What follows is a table of minimum direct gap and volume per atom for 6 crystals of space group Amm2, computed with optB88-vdW in VASP.

| crystal | minimum direct gap (eV) | volume per atom (Å³) |
|---|---|---|
| InCuBrCl | 0.5 | 25.553 |
| InBAsN | 0.7 | 19.966 |
| GaBAsN | 1.4 | 16.857 |
| InAgBrCl | 1.9 | 27.638 |
| AlBAsN | 2.2 | 16.531 |
| BaTiO3 | 2.6 | 13.258 |

By and large, the volume per atom is smaller for crystals whose minimum direct gap is larger. Not every crystal follows the trend. For InAgBrCl the minimum direct gap is 1.9 eV, larger than the 0.7 eV of InBAsN, and still its volume per atom (27.638 Å³) is larger than that of InBAsN (19.966 Å³).

Of all entries, InAgBrCl shows the largest volume per atom, 27.638 Å³, and BaTiO3 the smallest, 13.258 Å³. For the 3 entries that contain indium, the mean volume per atom comes to 24.386 Å³. The remaining crystals average 15.549 Å³. Going down the group in AlBAsN 16.531 Å³, GaBAsN 16.857 Å³, InBAsN 19.966 Å³, the volume per atom rises at every step.